Maximum shift of a host atom and defect formation energy across point defects in crystals that contain germanium

Below are 7 point defects in crystals that contain germanium. The maximum shift of a host atom and defect formation energy shown for them are PET-OMAD-S results from UPET 0.3.1.

```
crystal    crystal structure                                                                         defect  max. shift of a host atom (Å)  defect formation energy (eV)
Si5GeN8                  I-4                                               H interstitial, cell of 57 atoms                           0.09                         0.305
GeTe                     R3m  Te-on-Ge antisite, −1.6% biaxial strain in the (0001) plane, cell of 32 atoms                           0.18                         0.396
Pt8Si5Ge3                 Cm                              Pt-on-Ge antisite (site 2 of 3), cell of 32 atoms                           0.28                         1.063
Si2GeSn                 Pmm2                                               H interstitial, cell of 25 atoms                           0.50                         0.821
SiGe9                    R3m                                     Ge vacancy (site 5 of 9), cell of 39 atoms                           0.66                         2.082
Ba5Ge3                P4/ncc                                              Ge interstitial, cell of 33 atoms                           1.19                         1.692
Si2Ge3Pb                P3m1                                              Ge interstitial, cell of 25 atoms                           1.83                         0.838
```

In the table, the Ge vacancy in SiGe9 has the highest defect formation energy. That value is 2.082 eV. At the other end sits the H interstitial in Si5GeN8, with 0.305 eV. Now compare the defect formation energy with the maximum shift of a host atom. Crystals whose defect formation energy is higher mostly have a larger maximum shift of a host atom too. This is a tendency, not a strict rule. Compare the Ge vacancy in SiGe9 with the Ge interstitial in Si2Ge3Pb. The defect formation energy is 2.082 eV for the Ge vacancy in SiGe9 and 0.838 eV for the Ge interstitial in Si2Ge3Pb. The maximum shift of a host atom is 0.66 Å for the Ge vacancy in SiGe9 and 1.83 Å for the Ge interstitial in Si2Ge3Pb. So here the trend breaks, since the maximum shift of a host atom of the Ge vacancy in SiGe9 is smaller. All defects are taken as neutral. The energies refer to atoms exchanged with the pure elements.